### Formation energy and shear modulus in a set of crystals that contain gallium

Below are the formation energy and shear modulus of 16 crystals that contain gallium. They were calculated with MACE-MPA-0+D3(BJ). The program was MACE. The mean atomic mass is fixed by the composition. It was not calculated.

| crystal | structure | formation energy (eV/atom) | shear modulus (GPa) | mean atomic mass (u) |
|---|---|---|---|---|
| AlGaIn2Te4 | P3m1 | -0.286 | 12.06 | 105 |
| AlGaP2Se8 | C2 | -0.285 | 13.27 | 66 |
| AlGa2In9Se12 | P31m | -0.523 | 15.65 | 89 |
| Ga9In3Te2SeS9 | P31m | -0.586 | 19.56 | 66 |
| Ga2In2Sb3As | Pm | -0.089 | 21.28 | 101 |
| Ga2In8As8PN | C2 | -0.144 | 21.84 | 85 |
| Ga3In3Sb4P2 | Cm | -0.110 | 22.39 | 92 |
| AlGaInP3 | C222_1 | -0.372 | 39.02 | 51 |
| YGaInN3 | Cm | -0.724 | 41.26 | 53 |
| Al3GaS6 | R3 | -1.028 | 43.13 | 34 |
| GaB3PN3 | Cm | -0.413 | 45.60 | 22 |
| Zn3Al2GaTl3O12 | Cm | -1.757 | 46.09 | 54 |
| YAlGa2N4 | Cmm2 | -0.971 | 51.53 | 39 |
| GdGa3O6 | R3 | -2.425 | 63.02 | 46 |
| AlGaCu2O4 | P-3m1 | -1.849 | 65.32 | 36 |
| YAl2GaO6 | R3 | -3.004 | 86.27 | 31 |

As a rule, a higher shear modulus goes with a lower formation energy in this table. Ga2In2Sb3As and AlGaIn2Te4 form an exception. Ga2In2Sb3As has the higher shear modulus of the two, with 21.28 GPa against 12.06 GPa. Its formation energy, however, is higher, with -0.089 eV/atom against -0.286 eV/atom.